## Screening of crystals of space group P-43m that contain sulfur by lattice parameter a and density

For this screening we calculated the lattice parameter a and density of 12 crystals of space group P-43m that contain sulfur using PET-OMat-S+D3(BJ) as implemented in UPET 0.3.1, and the results are collected in the table. One column, the mean atomic mass, is simply worked out from the formula rather than calculated.

| crystal | a (Å) | density (g/cm³) | mean atomic mass (u) |
|---|---|---|---|
| Hg4Se3S | 6.116 | 7.777 | 134 |
| Hg4Te3S | 6.398 | 7.717 | 152 |
| Hg4TeS3 | 6.084 | 7.566 | 128 |
| Cd4Se3S | 6.058 | 5.368 | 90 |
| TaCu3S4 | 5.400 | 5.269 | 62 |
| Zn4Se3S | 5.590 | 5.042 | 66 |
| Cd4SeS3 | 5.928 | 4.981 | 78 |
| ZnCd3S4 | 5.739 | 4.663 | 66 |
| Zn3CdS4 | 5.499 | 4.361 | 55 |
| Be4Se3S | 5.036 | 3.965 | 38 |
| Y4Sb2S3 | 6.664 | 3.901 | 77 |
| Mg4Se3S | 5.842 | 3.050 | 46 |

Crystals with a higher density mostly have a higher mean atomic mass as well, though the trend is not strict. An exception to this trend shows up with TaCu3S4 and Y4Sb2S3. Although TaCu3S4 has the higher density of the two (5.269 g/cm³ against 3.901 g/cm³), its mean atomic mass is lower, at 62 u against 77 u. Why is Y4Sb2S3 less dense than TaCu3S4 when its atoms are heavier? Each atom takes up more room (32.89 Å³ against 19.69 Å³), and that outweighs the extra mass. The 3 crystals that contain mercury have a mean density of 7.687 g/cm³, compared with 4.511 g/cm³ for the rest. At the top of the range, the density of Hg4Se3S is highest, at 7.777 g/cm³. At the bottom sits Mg4Se3S, with 3.050 g/cm³.